## Electron affinity, mean nearest-neighbour distance and ionisation energy of films with (100) faces that contain antimony

The table lists the electron affinity, mean nearest-neighbour distance and ionisation energy of 8 films with (100) faces that contain antimony. All values were calculated with PBE in VASP.

| crystal | crystal structure | film | electron affinity (eV) | mean nearest-neighbour distance (Å) | ionisation energy (eV) |
|---|---|---|---|---|---|
| Al6Sb2AsP3(100) | C2 | 12.3 Å | 4.309 | 2.435 | 5.2 |
| In5SbAs2P2(100) | Imm2 | 8.7 Å | 4.016 | 2.621 | 4.9 |
| Al3Ga2InSb6(100) | C2 | 6.7 Å | 4.562 | 2.703 | 4.9 |
| AlGa2Sb3(100) | Imm2 | 6.6 Å | 4.577 | 2.688 | 4.7 |
| AlGa2Sb2As(100) | Imm2 | 8.6 Å | 4.180 | 2.580 | 4.7 |
| CdSb2(100) | Pna2_1 | 5.7 Å | 3.497 | 2.820 | 4.6 |
| Na2ZnSnSb2(100) | – | 9 Å, Sn at the surface | 3.416 | 2.936 | 3.7 |
| KMgSb(100) | P4/nmm | 9.7 Å | 2.583 | 3.078 | 3.5 |

Of all entries, KMgSb(100) has the largest mean nearest-neighbour distance: 3.078 Å. At the other end is Al6Sb2AsP3(100), with 2.435 Å. In most cases a larger mean nearest-neighbour distance goes with a lower ionisation energy. This is a tendency, not a law. Compare Al3Ga2InSb6(100) and AlGa2Sb2As(100). The mean nearest-neighbour distance of Al3Ga2InSb6(100) is larger: 2.703 Å against 2.580 Å. But its ionisation energy is higher: 4.9 eV against 4.7 eV.